This table covers 17 crystals of four elements. It shows minimum optical phonon frequency and shear modulus. These were computed with PET-MAD-S 1.6, using UPET.

| crystal | structure | min. optical phonon at Γ (cm⁻¹) | shear modulus (GPa) |
|---|---|---|---|
| HfTi5C3N3 | Cm | 144.71 | 176.6 |
| Hf2Nb2C3N | R3m | 89.27 | 162.2 |
| ZrMoCN | P-3m1 | 100.14 | 153.9 |
| Zr2Ti2NbN5 | C2/m | 39.50 | 131.9 |
| YScAlN3 | P3m1 | 151.33 | 121.6 |
| TiCrRu2O8 | P2/m | 121.72 | 121.2 |
| TiTa2Nb3N6 | Cm | 96.80 | 119.5 |
| YGa6InN8 | P-42m | 115.35 | 77.6 |
| Na2LiSc3S6 | P2/m | 118.64 | 52.8 |
| AlIn4As3N2 | C2 | 74.89 | 40.5 |
| Zn5TeSe2S2 | I-4m2 | 52.61 | 30.7 |
| GaIn2B3Sb6 | P3m1 | 24.84 | 30.6 |
| GeSnTeSe | P4/mmm | −121.23 | 28.4 |
| Ca2Y2Sb2C | P-6m2 | 70.22 | 24.6 |
| BaCaPd2Si2 | Pmm2 | 76.60 | 22.4 |
| Mg2Cd4Te5Se | Pmm2 | 24.23 | 12.2 |
| Cs2AuSbBr6 | P4/mmm | 20.02 | 9.1 |

Sort the crystals by shear modulus. The minimum optical phonon frequency then mostly rises along the list. So a higher shear modulus tends to go with a higher minimum optical phonon frequency. Zr2Ti2NbN5 and Na2LiSc3S6 are one exception. The shear modulus of Zr2Ti2NbN5 is higher (131.9 GPa against 52.8 GPa). But its minimum optical phonon frequency is lower (39.50 cm⁻¹ against 118.64 cm⁻¹).

A negative frequency in this table is not a real negative value. It stands for an imaginary frequency. So the structure, in this form, is not stable.